The table lists the basal-plane Drude plasma energy, degree of spin polarisation near the Fermi level and product of resistivity and mean free path of 8 crystals that contain titanium, calculated with PBEsol in the unnamed plane-wave code.

```
crystal           basal-plane Drude plasma energy (eV)  degree of spin polarisation (%)  resistivity × mean free path (×10⁻¹⁶ Ω m²)
Ti2AlAg (I4/mmm)                                   5.3                              5.2                                         7.7
TiCuAgW (P4mm)                                     5.2                              4.4                                         9.3
MgTiPt2 (P4/mmm)                                   4.5                              0.4                                        11.2
TiTaCu2 (P4/mmm)                                   4.0                              4.5                                        10.8
TiV2CN2 (P-6m2)                                    3.9                              8.6                                        10.7
TiAg (I4_1/amd)                                    3.8                             53.1                                        11.6
NaTiSe2 (R-3m)                                     3.2                             22.1                                        21.8
LiTiTe2 (P-3m1)                                    3.2                             15.9                                        21.6
```

The degree of spin polarisation near the Fermi level and the basal-plane Drude plasma energy tend to change in opposite directions: crystals with a higher degree of spin polarisation near the Fermi level mostly have a lower basal-plane Drude plasma energy. The trend is broken by Ti2AlAg and MgTiPt2. With 5.2 %, Ti2AlAg has a higher degree of spin polarisation near the Fermi level than MgTiPt2 with 0.4 %, but the basal-plane Drude plasma energy of Ti2AlAg (5.3 eV) is higher than that of MgTiPt2 (4.5 eV). Of all crystals in the table, TiAg has the highest degree of spin polarisation near the Fermi level, at 53.1 %. MgTiPt2 has the lowest, at 0.4 %.